For 9 films that contain oxygen, the mean nearest-neighbour distance and surface energy were computed with MACE-MPA-0 in MACE. The table shows them.

| crystal | crystal structure | film | mean nearest-neighbour distance (Å) | surface energy (J/m²) |
|---|---|---|---|---|
| ScAlO3(11-20) | R-3 | 7.6 Å | 1.90 | 1.4 |
| SrZrO3(001) | Pnma | 8.7 Å | 2.15 | 1.1 |
| TaAlO4(010) | Pbcn | 16.9 Å | 1.87 | 1.1 |
| La2ScInO6(010) | P2_1/c | 11.7 Å | 2.16 | 1.0 |
| LaBiO4(001) | C2/c | 10.3 Å | 2.18 | 0.8 |
| BaSrCa2Sb2O(100) | I4mm | 12.0 Å | 2.79 | 0.7 |
| TiVO4(100) | I-4m2 | 7.5 Å | 1.85 | 0.5 |
| BaO2(001) | I4/mmm | 3.4 Å | 1.99 | 0.5 |
| GaInO3(100) | C2/m | 6.5 Å | 1.94 | 0.4 |

The surface energy ranges from 0.4 J/m² for GaInO3(100) to 1.4 J/m² for ScAlO3(11-20). In this table the mean nearest-neighbour distance and the surface energy show no clear relation. TaAlO4(010) and TiVO4(100) show that a similar mean nearest-neighbour distance need not mean a similar surface energy: 1.87 Å and 1.85 Å, but 1.1 J/m² and 0.5 J/m².